A table of density, band gap and mean nearest-neighbour distance for crystals that contain oxygen

The values in the table are the density, band gap and mean nearest-neighbour distance of 10 crystals that contain oxygen, each calculated with optB88-vdW in CP2K.

```
crystal    structure  density (g/cm³)  band gap (eV)  mean nearest-neighbour distance (Å)
CaCu2O3         Pmmn              4.7            0.0                                1.955
TaAsO         P2_1/c              9.6            0.0                                2.208
TiTaSn2O6       Pmm2              7.1            0.0                                2.044
Ta2O5           Cmmm              7.6            2.2                                1.932
Hf3GeO8         P2/m              8.6            2.4                                2.012
TiO2       CdI2 type              3.8            2.4                                1.979
TiO2            Pbcn              4.3            2.6                                1.875
Hf3SiO8         Immm              8.5            2.8                                1.919
SnSiO4            Cc              3.6            3.1                                1.676
SiO2              C2              2.0            6.3                                1.625
```

Broadly, the crystals with the larger mean nearest-neighbour distances were those with the smaller band gaps. A counterexample came from Hf3GeO8 and CaCu2O3: with 2.012 Å the mean nearest-neighbour distance of Hf3GeO8 was larger than the 1.955 Å of CaCu2O3, but its band gap of 2.4 eV was larger than 0.0 eV. The largest mean nearest-neighbour distance belonged to TaAsO (2.208 Å), the smallest to SiO2 (1.625 Å).